**Surface energy and electron affinity of films that contain nitrogen**

We calculated the surface energy and electron affinity of 12 films that contain nitrogen. The method was LDA. The program was CP2K. The results are collected in the table below.

```
crystal          crystal structure    film  surface energy (J/m²)  electron affinity (eV)
AlN(110)               zinc blende   4.7 Å                    2.7                     3.6
Ge3N4(0001)                 P6_3/m   6.2 Å                    2.3                     5.0
GaN(110)               zinc blende   8.0 Å                    2.2                     4.5
CdSiN2(010)                 Pna2_1  13.3 Å                    2.1                     4.4
MgSnN2(11-20)                  R3m   3.4 Å                    1.4                     4.4
AlGaB2N4(11-20)               P3m1   4.3 Å                    1.6                     3.7
InN(10-10)                wurtzite   6.1 Å                    1.4                     4.9
SiGeN2O(100)                  P2_1  19.1 Å                    1.9                     3.8
B3AsN2(100)                   Imm2   7.1 Å                    0.8                     4.5
B2PN(11-20)                    R3m   8.6 Å                    0.9                     4.8
Ge2SnN4(010)                P2_1/m   6.4 Å                    2.0                     5.5
ScInN2(001)               I4_1/amd   9.1 Å                    1.2                     3.9
```

Does the surface energy depend on the electron affinity here? The table gives no clear sign of it. The table contains 3 crystals that contain boron. For these, the mean surface energy comes to 1.1 J/m². For all others it comes to 1.9 J/m². Which crystal has the highest surface energy? The answer is AlN(110), with 2.7 J/m². The lowest surface energy is found for B3AsN2(100), with 0.8 J/m².